## Crystals that contain magnesium compared by phonon-limited hole mobility at 300 K, mean nearest-neighbour distance, bulk modulus and density

For a first look at crystals that contain magnesium, the table shows the phonon-limited hole mobility at 300 K, mean nearest-neighbour distance, bulk modulus and density of 8 of them, as calculated with PBEsol in Quantum ESPRESSO 7.5. Mobilities combine HSE06 bands (VASP) with GGA electron–phonon couplings (Quantum ESPRESSO).

| crystal | structure | hole mobility at 300 K (cm²/(V s)) | mean nearest-neighbour distance (Å) | bulk modulus (GPa) | density (g/cm³) |
|---|---|---|---|---|---|
| MgPbSe2 | R-3m | 160 | 2.8364 | 59.16 | 6.652 |
| MgTe | zinc blende | 31 | 2.7883 | 36.42 | 3.779 |
| Mg2Si | antifluorite | 157 | 2.7384 | 56.08 | 2.014 |
| MgCdSeS | P3m1 | 17 | 2.5218 | 54.24 | 4.058 |
| MgCdS2 | P3m1 | 17 | 2.4692 | 60.23 | 3.522 |
| MgZnSeS | Pmm2 | 34 | 2.3973 | 61.65 | 3.720 |
| MgBeSe2 | P3m1 | 44 | 2.3107 | 58.21 | 3.727 |
| MgGeN2 | R-3m | 72 | 2.0796 | 197.74 | 5.476 |

Knowing the phonon-limited hole mobility at 300 K of a crystal here does not tell you much about its density. We can split the table into two groups: 3 crystals that contain sulfur, with a mean phonon-limited hole mobility at 300 K of 23 cm²/(V s), and the rest, with a mean of 93 cm²/(V s). MgPbSe2 and Mg2Si have nearly the same phonon-limited hole mobility at 300 K (160 cm²/(V s) and 157 cm²/(V s)), but clearly different values of the density: 6.652 g/cm³ and 2.014 g/cm³.